The table gives calculated values of the Debye temperature, shear modulus, longitudinal speed of sound and formation energy for 10 crystals that contain copper. The calculations were done in UPET with PET-OMat-S+D3(BJ).

```
crystal        structure  elastic Debye temperature (K)  shear modulus (GPa)  longitudinal speed of sound (km/s)  formation energy (eV/atom)
K2CuCl4           P4/mmm                         209.53                    9                                 3.4                     −1.5848
AlGaCuAgTe4          I-4                         192.70                   18                                 3.6                     −0.2159
In4CuAgAs2Te4       C222                         185.41                   18                                 3.5                     −0.1822
Cu3SbS3              R3c                         232.72                   18                                 3.6                     −0.2334
Cu2HgSiTe4          Aem2                         188.51                   19                                 3.5                     −0.0207
InCuTeS               P1                         215.10                   20                                 3.9                     −0.3242
CdCu2SiTe4          Aem2                         204.78                   20                                 3.7                     −0.0776
In2Cu2TeSeS2          P1                         224.80                   20                                 4.0                     −0.3747
AlGaCu2Te4           I-4                         226.34                   23                                 3.9                     −0.2295
TaCu3SeS3            R3m                         264.74                   27                                 3.8                     −0.5705
```

As a rough trend, the Debye temperature is lower for crystals whose formation energy is higher. An exception is Cu3SbS3: its formation energy is higher than that of K2CuCl4 (−0.2334 eV/atom against −1.5848 eV/atom), yet its Debye temperature is higher (232.72 K against 209.53 K). Among these crystals, the formation energy is highest for Cu2HgSiTe4 (−0.0207 eV/atom) and lowest for K2CuCl4 (−1.5848 eV/atom). The 7 crystals that contain tellurium have a mean formation energy of −0.2035 eV/atom, while the others have a mean formation energy of −0.7962 eV/atom.

Calculations like these do not show whether all of these crystals can actually be made, and some of them exist only on paper.